# Net spin moment per atom and density of states near the Fermi level of crystals of the Cu3Au type

For 9 crystals of the Cu3Au type, the net spin moment per atom and density of states near the Fermi level given here were calculated with PBE, using FLEUR.

| crystal | net moment per atom (μB) | DOS within 0.2 eV of the Fermi level (states/eV per atom) |
|---|---|---|
| CrRh3 | 0.307 | 0.99 |
| FePt3 | 1.080 | 1.06 |
| Fe3Sn | 1.748 | 0.79 |
| CrAl3 | 0.650 | 0.36 |
| FeCu3 | 0.665 | 1.48 |
| MnPd3 | 1.139 | 0.96 |
| FeCo3 | 1.862 | 1.03 |
| FeNi3 | 1.203 | 0.75 |
| Co3Ag | 1.316 | 1.14 |

No clear connection between the net spin moment per atom and the density of states near the Fermi level can be seen among these crystals. The density of states near the Fermi level ranges from 0.36 states/eV per atom for CrAl3 to 1.48 states/eV per atom for FeCu3.